This table covers 9 antimony-doped crystals that contain sulfur. Their distance to the site's neighbours and substitution energy were calculated with SevenNet-l3i5 using SevenNet.

```
crystal,crystal structure,defect,mean distance to neighbours (Å),substitution energy (eV)
Rb2Sc2Bi2S,I4/mmm,"Sb-doped, cell of 35 atoms",3.1005,-0.376
Cd3Se2S,P-3m1,"Sb-doped, cell of 24 atoms",2.9202,1.601
PtSn2Se2S4,–,"Sb-doped, sheet, cell of 27 atoms",2.7909,0.246
Mg4Se3S,R3m,"Sb-doped, cell of 32 atoms",2.7009,2.425
Zn3CdSeS3,R3m,"Sb-doped, cell of 32 atoms",2.6970,1.789
CoCu2SnS4,I-42m,"Sb-doped, cell of 32 atoms",2.6325,1.054
Sn2SeS3,Ima2,"Sb-doped, cell of 24 atoms",2.6106,0.696
GaS,–,"Sb-doped, sheet, cell of 36 atoms",2.6012,1.951
CdS2,Pa-3,"Sb-doped, cell of 24 atoms",2.4388,0.628
```

Across these crystals, substitution energies and distances to the site's neighbours vary without evident connection. Between Sb-doped Rb2Sc2Bi2S, at −0.376 eV, and Sb-doped Mg4Se3S, at 2.425 eV, lie all other substitution energies of the table. Defect energies are given for neutral defects, with atoms exchanged with the pure elements.